### Table of change in volume per atom, density of states near the Fermi level and distance to the site's neighbours for point defects in crystals that contain silicon

Using GPAW 26.7.0 with PBEsol, the change in volume per atom, density of states near the Fermi level and distance to the site's neighbours were calculated for 13 point defects in crystals that contain silicon. The table shows the results.

```
crystal      crystal structure                                              defect  change in volume (%)  DOS within 0.4 eV of the Fermi level (states/eV per atom)  mean distance to neighbours (Å)
Ti3Co3SiGe2              P-62m                                              25% As                 -0.22                                                      0.787                           2.5059
Ti5Si3                P6_3/mcm                                              10% Nb                  0.26                                                      0.763                           2.9810
Ti4Si3Ge                  Pmmm                                            6.25% Nb                  0.48                                                      0.617                           2.7774
Ta2Si                   I4/mcm                                              25% Hf                  3.17                                                      0.562                           3.0396
Ti5Si3C               P6_3/mcm                           V-doped, cell of 36 atoms                 -0.80                                                      0.531                           2.5319
WSiC2                      R3m                          Al-doped, cell of 28 atoms                  1.12                                                      0.375                           2.0230
NiSi2                   I4/mmm  12.5% Au, −0.75% biaxial strain in the (001) plane                  4.00                                                      0.315                           2.5040
CoSi2                 fluorite                          Pd-doped, cell of 24 atoms                  2.61                                                      0.305                           2.4455
Co3NiSi8                 Pm-3m                          Ag-doped, cell of 48 atoms                  1.79                                                      0.281                           2.4984
HfSi2                     Cmcm                                               5% Ge                  0.51                                                      0.254                           2.7078
NiSi                      Pmmn                                              25% Al                  1.60                                                      0.215                           2.4025
Si7C                       R3m                          Al-doped, cell of 32 atoms                  4.39                                                      0.181                           2.4442
Si3C                     P-4m2    8.33% P, +1.2% biaxial strain in the (001) plane                 -1.27                                                      0.150                           2.2923
```

Of all the crystals listed, Ti3Co3SiGe2 with 25% As has the highest density of states near the Fermi level (0.787 states/eV per atom) and Si3C with 8.33% P the lowest (0.150 states/eV per atom). A higher density of states near the Fermi level mostly goes with a larger distance to the site's neighbours in this table. Compare Al-doped WSiC2 with HfSi2 with 5% Ge. The density of states near the Fermi level of Al-doped WSiC2 is higher (0.375 states/eV per atom against 0.254 states/eV per atom), while its distance to the site's neighbours is smaller (2.0230 Å against 2.7078 Å).